Listed here are 10 crystals of three elements together with their density of states near the Fermi level and degree of spin polarisation near the Fermi level, each obtained from an r2SCAN calculation in GPAW. Before these calculations, the structures were relaxed with PBEsol.

| crystal | structure | DOS within 0.2 eV of the Fermi level (states/eV per atom) | degree of spin polarisation (%) |
|---|---|---|---|
| FeCoNi | Pmm2 | 0.554 | 51.97 |
| AlCuRu | Imma | 0.555 | 28.13 |
| KCrF3 | cubic perovskite | 0.183 | 100.00 |
| FeRuO3 | R3c | 0.443 | 88.86 |
| FeCoAu | Pmm2 | 0.666 | 59.87 |
| NbMn2Al | Heusler | 0.762 | 19.69 |
| MgMoF6 | R-3 | 0.884 | 100.00 |
| TaMn2Al | Heusler | 0.681 | 99.84 |
| RbMnTe2 | I-4m2 | 0.373 | 100.00 |
| Mn3CrTe4 | P-3m1 | 0.350 | 13.95 |

A similar degree of spin polarisation near the Fermi level does not mean a similar density of states near the Fermi level here: KCrF3 and TaMn2Al have degrees of spin polarisation near the Fermi level of 100.00 % and 99.84 %, but densities of states near the Fermi level of 0.183 states/eV per atom and 0.681 states/eV per atom. For the crystals listed, the degree of spin polarisation near the Fermi level and the density of states near the Fermi level appear to be unrelated in any clear way.